The table below holds ionisation energy, mean nearest-neighbour distance and surface energy for 11 films that contain selenium. All values were calculated with PBE using GPAW.

\begin{tabular}{lrrrrr}
\hline
crystal & crystal structure & film & ionisation energy (eV) & mean nearest-neighbour distance (Å) & surface energy (J/m²) \\
\hline
NaMo3Se3(0001) & P6\_3/m & 9.0 Å & 4.5 & 2.6547 & 0.9 \\
SnPb2SeS2(11-20) & P3m1 & 4.3 Å & 4.6 & 2.7018 & 0.1 \\
CuBiTeSe(010) & Pmc2\_1 & 13.1 Å & 4.6 & 2.5362 & 0.1 \\
Rb2Se(111) & antifluorite & 4.6 Å & 3.0 & 3.5125 & 0.1 \\
YPbPSe(110) & P4/mmm & 8.9 Å & 3.4 & 2.8496 & 0.4 \\
Pb3TeSe2(100) & Immm & 6.4 Å & 4.5 & 2.8955 & 0.1 \\
Zn2SeS(11-20) & R3m & 7.9 Å & 5.9 & 2.3361 & 0.3 \\
ZnIn2Se4(101) & I-42m & 15.7 Å & 5.8 & 2.5144 & 0.4 \\
BeSe(11-20) & wurtzite & 14.6 Å & 5.9 & 2.2094 & 0.4 \\
ZnHgSeS(11-20) & R3m & 4.1 Å & 5.8 & 2.3735 & 0.2 \\
BaSe(110) & rock salt & 4.7 Å & 4.3 & 3.0919 & 0.5 \\
\hline
\end{tabular}

Rb2Se(111) has the largest mean nearest-neighbour distance in the table, 3.5125 Å. BeSe(11-20) has the smallest, 2.2094 Å. Where the ionisation energy is higher, the mean nearest-neighbour distance is mostly smaller. Counterexample: ionisation energy of SnPb2SeS2(11-20) is higher than that of NaMo3Se3(0001) (4.6 eV, 4.5 eV), yet the mean nearest-neighbour distance of SnPb2SeS2(11-20) is larger (2.7018 Å, 2.6547 Å).